## Calculated band gap, effective hole mass and effective electron mass of crystals that contain tellurium

The table lists the band gap, effective hole mass and effective electron mass of 6 crystals that contain tellurium. All values were calculated with PBEsol+D3 in GPAW. The crystal structures were relaxed beforehand with r2SCAN.

| crystal | structure | band gap (eV) | hole mass (mₑ) | electron mass (mₑ) |
|---|---|---|---|---|
| Cd6TeSe4S | Cm | 0.316 | 0.16 | 0.054 |
| BeCd4Te3Se2 | Cm | 0.543 | 0.19 | 0.075 |
| MgZn3Te2Se2 | P3m1 | 0.404 | 0.25 | 0.089 |
| MgZn5Te6 | Pmm2 | 1.272 | 0.21 | 0.094 |
| MgZnCdTeSe2 | Cmc2_1 | 1.010 | 0.28 | 0.109 |
| Al2CdTe4 | I-4 | 1.623 | 0.32 | 0.167 |

Crystals with a larger effective electron mass tend to have a larger effective hole mass as well. Not every crystal fits. MgZn5Te6 has the larger effective electron mass (0.094 mₑ, against 0.089 mₑ for MgZn3Te2Se2) but the smaller effective hole mass (0.21 mₑ, against 0.25 mₑ). The effective electron mass is largest for Al2CdTe4, at 0.167 mₑ, and smallest for Cd6TeSe4S, at 0.054 mₑ.

PBEsol+D3 usually gives band gaps that are smaller than those measured. Whether all of these crystals can be made is not answered by such calculations. Some exist only on paper.